Computed band gaps for crystals that contain zinc

The following table contains calculated band gaps for 11 crystals that contain zinc. The calculations were done with r2SCAN in VASP 6.6.1. Before these calculations, I relaxed all structures with LDA. The mean atomic mass in the table is not a result of the calculations but follows directly from the chemical formula.

\begin{tabular}{lrr}
\hline
crystal & mean atomic mass (u) & band gap (eV) \\
\hline
ZrZnIr4 (F-43m) & 154 & 0.000 \\
ZnPtSb2 (P-3m1) & 126 & 0.000 \\
ZnPbTeSe (P3m1) & 120 & 0.619 \\
ZnCdTeSe (R3m) & 96 & 0.482 \\
Li6Zn2Pt6GeSn (Fmm2) & 96 & 0.000 \\
MgZnTe2 (P3m1) & 86 & 2.045 \\
Zn4Si3GeAs8 (P-4) & 64 & 1.127 \\
MgZnSe2 (P3m1) & 62 & 2.392 \\
MgZnCdO3 (Cm) & 42 & 1.263 \\
Mg3ZnO4 (P4/mmm) & 25 & 3.534 \\
MgZnSi2O6 (R3) & 24 & 5.671 \\
\hline
\end{tabular}

Crystals with a larger band gap tend to have a lower mean atomic mass, although the trend is not without exceptions. This does not hold for ZnPbTeSe and Li6Zn2Pt6GeSn. Although the band gap of ZnPbTeSe is larger (0.619 eV compared with 0.000 eV), its mean atomic mass of 120 u is higher than the 96 u of Li6Zn2Pt6GeSn. Separating the 3 crystals that contain oxygen from the rest gives mean band gaps of 3.489 eV and 0.833 eV, respectively.